Here we look at 10 single layers that contain sulfur. For each one the table gives band gap, electron affinity and ionisation energy, calculated with PBE using GPAW. A different method, PBEsol, was used to relax the structures first.

\begin{tabular}{lrrr}
\hline
crystal & band gap (eV) & electron affinity (eV) & ionisation energy (eV) \\
\hline
As2Se2S & 1.5 & 3.8 & 5.28 \\
Bi6Te6Se2S & 0.9 & 4.5 & 5.37 \\
Zr2Hf2Se5S3 & 0.6 & 5.1 & 5.68 \\
Hf4Se3S5 & 0.7 & 5.1 & 5.83 \\
WMo3S8 & 1.8 & 4.1 & 5.87 \\
NbHgSeS2 & 1.4 & 4.6 & 5.97 \\
ZrHf2TiS8 & 0.6 & 5.6 & 6.15 \\
Li3Ga2FeS6 & 0.3 & 6.0 & 6.29 \\
HfSn3Se2S6 & 0.6 & 5.8 & 6.37 \\
HfSn3S8 & 1.0 & 5.8 & 6.76 \\
\hline
\end{tabular}

On the whole, a larger electron affinity goes with a higher ionisation energy in this table. A few crystals may not follow this. The tendency does not hold everywhere. Take Zr2Hf2Se5S3 and WMo3S8. The electron affinity of Zr2Hf2Se5S3 is 5.1 eV and that of WMo3S8 is 4.1 eV, so Zr2Hf2Se5S3 has the larger electron affinity. Even so, the ionisation energy of Zr2Hf2Se5S3 is lower than that of WMo3S8, 5.68 eV compared with 5.87 eV. For the ionisation energy, the two ends of the range are HfSn3S8 and As2Se2S. HfSn3S8 sits at the top with 6.76 eV, and As2Se2S sits at the bottom with 5.28 eV. Averaged over the 6 crystals that contain selenium, the ionisation energy is 5.75 eV. Averaged over all other crystals, it is 6.27 eV.